The table below lists the mean nearest-neighbour distance, elastic constant C33, Young's modulus and bulk modulus of 15 crystals that contain cerium. All values were calculated with PET-OMat-S in UPET.

| crystal | mean nearest-neighbour distance (Å) | C33 (GPa) | Young's modulus (GPa) | bulk modulus (GPa) |
|---|---|---|---|---|
| Ce2AlFeO6 (P4/mmm) | 2.056 | 239.31 | 212.8 | 109.5 |
| LaCeCo2Si2 (P4mm) | 2.553 | 123.29 | 125.4 | 77.1 |
| Ce2AlCo2As (P4mm) | 2.618 | 92.08 | 50.4 | 57.7 |
| CeCo2GeSn (I4mm) | 2.529 | 133.83 | 102.9 | 94.9 |
| LaCeSb2Te2 (P4mm) | 3.199 | 82.82 | 79.4 | 51.7 |
| CeFeCoGe2 (I-4m2) | 2.508 | 168.91 | 167.9 | 113.0 |
| Ce2AsN (R-3m) | 2.671 | 156.72 | 124.8 | 96.7 |
| CeFeRuP2 (I-4m2) | 2.458 | 116.17 | 205.1 | 123.5 |
| CeYCo6B4 (P6/mmm) | 2.227 | 289.84 | 286.2 | 200.0 |
| CeMgBiSb (P4/nmm) | 3.137 | 69.14 | 68.0 | 47.8 |
| CeGa2Co2 (I4/mmm) | 2.528 | 137.65 | 87.4 | 99.6 |
| CeFeIrP2 (I-4m2) | 2.473 | 71.29 | 145.1 | 98.6 |
| Ce4MnFe3Si4 (P-4m2) | 2.530 | 102.32 | 75.4 | 80.3 |
| CeHfN2 (P4/mmm) | 2.396 | 388.01 | 260.6 | 195.5 |
| CeCo3Ag2 (P6/mmm) | 2.667 | 211.92 | 120.9 | 109.3 |

Crystals with a higher bulk modulus mostly have a smaller mean nearest-neighbour distance, though this is a tendency and not a strict rule. CeCo3Ag2 and CeCo2GeSn go against this trend. CeCo3Ag2 has the higher bulk modulus of the two (109.3 GPa against 94.9 GPa), yet its mean nearest-neighbour distance (2.667 Å) is larger than that of CeCo2GeSn (2.529 Å).

Of all the crystals listed, LaCeSb2Te2 has the largest mean nearest-neighbour distance, at 3.199 Å. The smallest value belongs to Ce2AlFeO6, at 2.056 Å. With bulk moduli of 109.5 GPa and 109.3 GPa, Ce2AlFeO6 and CeCo3Ag2 are hardly different in this respect. Their mean nearest-neighbour distances, 2.056 Å and 2.667 Å, are clearly apart.